## Band gap, Young's modulus, Debye temperature and density of crystals that contain zinc

The table lists the band gap, Young's modulus, Debye temperature and density of 19 crystals that contain zinc, calculated with WC in SIESTA 5.4.2.

```
crystal               band gap (eV)  Young's modulus (GPa)  elastic Debye temperature (K)  density (g/cm³)
ZnCd3Se4 (P-43m)               0.72                  48.03                            200              5.5
CaZn3O4 (Amm2)                 1.32                  57.81                            298              4.6
Zn3TeS2 (I-4m2)                1.17                  66.68                            271              4.8
ZnCd3O4 (P-43m)                0.00                  50.53                            227              6.5
ZnSnSb2 (I-42d)                0.00                  58.97                            212              5.6
Zn2TeSe (R3m)                  0.54                  60.39                            231              5.4
ZnHgS2 (P6_3mc)                0.49                  44.73                            194              6.1
Mg2ZnCdSe4 (P-42m)             1.64                  43.68                            219              4.3
TiZn3 (Cu3Au type)             0.00                 146.33                            386              7.2
Zn2Ge (antifluorite)           0.00                  48.79                            214              6.4
MgZn2CdSe4 (P-42m)             1.33                  52.77                            231              4.8
MgZn2Se3 (I-4m2)               1.66                  52.29                            241              4.5
MgZnS2 (P3m1)                  2.49                  57.77                            323              3.0
Li2Zn (P6/mmm)                 0.00                  57.45                            375              3.0
Zn3CdO4 (P-43m)                0.41                 108.03                            365              6.0
ZnCdSn2Sb4 (I-4)               0.00                  50.86                            192              5.6
VZn3 (Cu3Au type)              0.00                 203.06                            451              7.8
MgZn2CdO4 (I-42m)              0.90                  85.46                            344              5.3
ZnCd3Te4 (P-43m)               0.80                  36.41                            159              5.8
```

The highest Young's modulus in the table belongs to VZn3 (203.06 GPa), the lowest to ZnCd3Te4 (36.41 GPa). On the whole, sorting by Young's modulus also sorts by Debye temperature, with some departures. Zn3TeS2 and Li2Zn do not fit. The Young's modulus is higher for Zn3TeS2 (66.68 GPa against 57.45 GPa), while the Debye temperature of Zn3TeS2 is lower (271 K against 375 K).

Band gaps from WC are usually smaller than measured ones. Calculations of this kind do not show whether all of these crystals can be made. Some exist only on paper.